Calculations with PBEsol in VASP gave the density, volume per atom, formation energy and net spin moment per atom of the 11 crystals of four elements listed here.

| crystal | density (g/cm³) | volume per atom (Å³) | formation energy (eV/atom) | net moment per atom (μB) |
|---|---|---|---|---|
| MnFe2Co3Ni6 (Pmm2) | 9.054 | 10.63 | -0.041 | 1.4 |
| TiTaAl3Co (Amm2) | 6.980 | 14.62 | -0.314 | 0.1 |
| Zr2MnMoB8 (Pmmm) | 6.372 | 9.12 | -0.669 | 0.3 |
| ZrCoNiSi2 (I-4m2) | 6.619 | 13.30 | -0.874 | 0.1 |
| Na3Fe3GeO8 (P2/m) | 4.492 | 10.77 | -1.525 | 0.5 |
| Li2Cr3SO8 (R-3m) | 3.992 | 9.80 | -1.779 | 0.6 |
| K2CuWF6 (Fm-3m) | 4.867 | 15.00 | -2.038 | 0.3 |
| KCrP2O7 (C2) | 2.679 | 14.93 | -2.256 | 0.3 |
| Cs2NaFeF6 (Fm-3m) | 4.656 | 16.36 | -2.621 | 0.5 |
| HfTiV2O8 (Pm) | 3.801 | 16.61 | -2.803 | 0.2 |
| Cs2KCrF6 (Fm-3m) | 4.375 | 17.87 | -2.847 | 0.3 |

A higher formation energy generally went together with a higher density. One exception was Li2Cr3SO8: its formation energy was higher than that of Cs2NaFeF6 (-1.779 eV/atom against -2.621 eV/atom), yet its density was lower (3.992 g/cm³ against 4.656 g/cm³). At 9.054 g/cm³, MnFe2Co3Ni6 showed the highest density of the table. KCrP2O7 showed the lowest density, at 2.679 g/cm³. The calculations did not settle whether every crystal listed can be made. Some are known only on paper.